Worked example: density and mean nearest-neighbour distance of crystals that contain chlorine

For this exercise we take 12 crystals that contain chlorine and tabulate their density and mean nearest-neighbour distance, values that were calculated with PET-OMAD-S+D3(BJ) using UPET. Note that the column for the mean atomic mass comes from the formula alone and not from the calculations.

| crystal | structure | mean atomic mass (u) | density (g/cm³) | mean nearest-neighbour distance (Å) |
|---|---|---|---|---|
| BaCl2 | Pnma | 69.4 | 4.2 | 3.0571 |
| Cs2Pb2BrCl5 | I4/mmm | 93.7 | 4.4 | 3.0176 |
| Cs2NaLaBr2Cl4 | I4/mmm | 72.9 | 3.7 | 2.9088 |
| AgCl | CsCl type | 71.7 | 6.7 | 2.8430 |
| Cs2NaInCl6 | Fm-3m | 61.6 | 3.7 | 2.7453 |
| Mg2ZnCl6 | C2/m | 36.3 | 2.9 | 2.4535 |
| Cu2BrCl | P-4m2 | 60.6 | 5.2 | 2.2946 |
| NbCl3O | P4_2/mnm | 43.1 | 3.3 | 2.1772 |
| Li3ClO | Pm-3m | 14.5 | 2.2 | 2.0433 |
| AlClO | Pmmn | 26.1 | 3.0 | 2.0030 |
| YBe2N2Cl | P-6m2 | 28.4 | 4.2 | 1.9739 |
| H5C9SClO | P-1 | 11.6 | 1.8 | 1.2742 |

The mean nearest-neighbour distance is largest for BaCl2, at 3.0571 Å, and smallest for H5C9SClO, at 1.2742 Å. As a rule, though not without exceptions, a higher mean atomic mass goes together with a larger mean nearest-neighbour distance in this table. One exception is Cs2NaLaBr2Cl4 compared with BaCl2. Its mean atomic mass of 72.9 u exceeds the 69.4 u of BaCl2, while its mean nearest-neighbour distance of 2.9088 Å is smaller than the 3.0571 Å of BaCl2.